### Calculated change in volume per atom, maximum atomic spin moment, distance to the site's neighbours and substitution energy across palladium-doped crystals

We compute the change in volume per atom, maximum atomic spin moment, distance to the site's neighbours and substitution energy of 10 palladium-doped crystals with PBE, using VASP 6.6.1, and collect the results in the table.

\begin{tabular}{lrrrrrr}
\hline
crystal & crystal structure & defect & change in volume (\%) & max. spin moment of an atom (μB) & mean distance to neighbours (Å) & substitution energy (eV) \\
\hline
Ni23B6 & Fm-3m & Pd-doped, cell of 29 atoms & 1.25 & 0.46 & 2.480 & -0.2 \\
Fe6NiPt & Fm-3m & Pd-doped, cell of 32 atoms & 1.19 & 2.70 & 2.664 & -0.1 \\
Fe3Co2Ni & P4/mmm & Pd-doped, cell of 24 atoms & 1.29 & 2.75 & 2.598 & 0.1 \\
AlNiCuRu & F-43m & Pd-doped, cell of 32 atoms & 1.29 & 0.50 & 2.634 & 0.2 \\
Ni & fcc & Pd-doped, cell of 27 atoms & 1.75 & 0.67 & 2.540 & 0.2 \\
Ni3Pt & Cu3Au type & Pd-doped, cell of 32 atoms & -0.10 & 0.70 & 2.585 & 0.4 \\
FeNiB & Amm2 & Pd-doped, cell of 24 atoms & 2.49 & 2.08 & 2.542 & 0.7 \\
RbHfCuN2 & P-4m2 & Pd-doped, cell of 30 atoms & 1.95 & 0.28 & 2.263 & 0.9 \\
Li2TaNbO6 & R3 & Pd-doped, cell of 40 atoms & 2.13 & 0.74 & 2.348 & 5.4 \\
Li2HfWO6 & R3 & Pd-doped, cell of 40 atoms & 2.26 & 0.76 & 2.233 & 5.5 \\
\hline
\end{tabular}

A higher substitution energy tends to go with a larger change in volume per atom in this set. One exception involves Pd-doped Ni3Pt and Pd-doped Fe3Co2Ni. The substitution energy of Pd-doped Ni3Pt is higher (0.4 eV against 0.1 eV), but its change in volume per atom is smaller (−0.10 % against 1.29 %).

The table places Pd-doped Li2HfWO6 at the top in substitution energy, with 5.5 eV, and Pd-doped Ni23B6 at the bottom, with −0.2 eV. Splitting the table, we find a mean substitution energy of 0.2 eV for the 7 crystals that contain nickel and of 3.9 eV for all others.